### Survey of crystals of space group Cm that contain nitrogen: band gaps

For 8 crystals of space group Cm that contain nitrogen, the band gaps were calculated with PBE, using SIESTA. The table collects the results. The crystal structures had been relaxed with PBEsol before these calculations. The column of mean atomic masses is derived from the formulas rather than computed.

\begin{tabular}{lrr}
\hline
crystal & band gap (eV) & mean atomic mass (u) \\
\hline
NaLi2Sc3N3Cl3 & 3.510 & 26.68 \\
Hf2Ti3NbN6 & 0.000 & 56.46 \\
Y3ScSi6N8O6 & 2.644 & 28.68 \\
AlB4Sb2N3 & 0.000 & 35.58 \\
Y3AlSi6N8O6 & 2.440 & 27.93 \\
InB3P2N2 & 0.000 & 29.65 \\
VCrCN & 0.000 & 32.24 \\
Sc3GaInN5 & 1.032 & 38.94 \\
\hline
\end{tabular}

For the band gap, the mean is 2.395 eV over the 3 crystals that contain scandium and 0.488 eV over all others. As a rule, though not without exceptions, a higher mean atomic mass goes with a smaller band gap in this table. Compare Sc3GaInN5 with InB3P2N2: a higher mean atomic mass for Sc3GaInN5 (38.94 u against 29.65 u) comes with a larger band gap (1.032 eV against 0.000 eV).

With PBE, calculated band gaps tend to fall below the measured values.